Crystals that contain cadmium: elastic constant C33 and elastic constant C11

Calculated with MACE-MPA-0 in MACE 0.3.16, the elastic constant C33 and elastic constant C11 of 7 crystals that contain cadmium are collected in the table below.

```
crystal            C33 (GPa)  C11 (GPa)
CdCoO2 (R3m)          197.34     155.45
Mg3Zn4CdO8 (P3m1)     165.62     167.01
CaZn2CdO4 (P3m1)      136.60     132.40
TiCdPd2 (P4/mmm)      122.11     123.60
Cd6SeS5 (P3m1)         81.77      68.28
NbAlCd2S6 (R3)         80.41     106.61
Li2CdSiSe4 (I-4)       44.16      47.25
```

The highest elastic constant C11 in the table belongs to Mg3Zn4CdO8 (167.01 GPa), the lowest to Li2CdSiSe4 (47.25 GPa). In general, a higher elastic constant C11 goes with a higher elastic constant C33 in this table. With an elastic constant C11 of 167.01 GPa, Mg3Zn4CdO8 exceeds CdCoO2 (155.45 GPa) in this respect, yet the elastic constant C33 of Mg3Zn4CdO8, 165.62 GPa, is lower than that of CdCoO2, 197.34 GPa. On average, the elastic constant C11 is 151.62 GPa for the 3 crystals that contain oxygen and 86.44 GPa for the rest.